## Calculated entropy at 298 K and volume per atom for elemental crystals

I ran PBEsol calculations in Quantum ESPRESSO 7.5 for 9 elemental crystals, and the table gives their entropy at 298 K and volume per atom.

```
crystal        entropy at 298 K (J/(K·mol of atoms))  volume per atom (Å³)
La (hcp)                                          61                 34.75
Au (hcp)                                          48                 17.00
Sn (diamond)                                      44                 34.98
Zr (fcc)                                          43                 22.24
Re (fcc)                                          39                 14.61
Pd (hcp)                                          37                 14.67
Ge (P4_32_12)                                     35                 20.42
Ge (P4_2/mnm)                                     33                 25.95
Mg (hcp)                                          32                 22.45
```

I see no clear connection between the entropy at 298 K and the volume per atom of these crystals. In this set, Sn has the largest volume per atom and Re the smallest volume per atom, with values of 34.98 Å³ and 14.61 Å³.